### The maximum atomic spin moment and gap between filled and empty levels of point defects in crystals that contain sulfur

Here we look at 13 point defects in crystals that contain sulfur. For each one, the table gives the maximum atomic spin moment and gap between filled and empty levels as calculated with r2SCAN using GPAW.

```
crystal	crystal structure	defect	max. spin moment of an atom (μB)	gap between filled and empty levels (eV)
AlAgS2	I-42d	Cd-doped, cell of 32 atoms	0.1	0.00
MgIn4CdS8	F-43m	12.5% Zn	0.1	0.00
SnS2	I-42d	Bi-doped, cell of 30 atoms	0.1	0.52
Li2S	antifluorite	Cd-doped, cell of 48 atoms	0.2	0.51
Li8TeS3	Pm-3m	As-doped, cell of 48 atoms	0.2	0.00
BeS	zinc blende	Sb-doped, cell of 54 atoms	0.2	0.00
HfSn3S8	R-3m	far pair of P dopants, cell of 48 atoms	0.3	0.49
Ga2TeS2	I4_1md	As-doped, cell of 30 atoms	0.3	0.91
MoSeS	–	8.33% Bi, sheet	0.4	0.33
KNiPS4	P4_2/mnm	Ni vacancy (site 2 of 2), cell of 27 atoms	0.5	0.00
AgGaS2	I-42d	12.5% Pt	0.5	0.45
ZnS	P6_3mc	Rh-doped, cell of 36 atoms	1.8	0.84
Cr2S3	R-3	Br-doped, cell of 30 atoms	3.2	0.00
```

Next, look at maximum atomic spin moment against gap between filled and empty levels. Here the values do not follow any clear pattern.